# The energy above the bulk and mean nearest-neighbour distance of sheets that contain chlorine

We calculated the energy above the bulk and mean nearest-neighbour distance for 8 sheets that contain chlorine with rev-vdW-DF2 in Quantum ESPRESSO 7.5, and the results are listed below.

| crystal | form | energy above the bulk (J/m²) | mean nearest-neighbour distance (Å) |
|---|---|---|---|
| In2SbCl | 2 layers | 0.05 | 2.82 |
| YCl | single layer | 0.23 | 2.77 |
| CaCl2 | 3 layers | 0.18 | 2.74 |
| MgCl2 | single layer | 0.19 | 2.51 |
| TiPbCl6 | single layer | 0.19 | 2.42 |
| CdSiCl6 | 2 layers | 0.20 | 2.29 |
| Ge2NCl | single layer | 0.29 | 2.15 |
| GaCCl | 2 layers | 0.25 | 2.02 |

The energy above the bulk runs from 0.05 J/m² for In2SbCl up to 0.29 J/m² for Ge2NCl. There is a tendency here: a higher energy above the bulk usually goes along with a smaller mean nearest-neighbour distance. YCl and TiPbCl6 go against this. With 0.23 J/m², YCl has the higher energy above the bulk (for TiPbCl6 it is 0.19 J/m²), but the mean nearest-neighbour distance of YCl, 2.77 Å, is larger than that of TiPbCl6, 2.42 Å.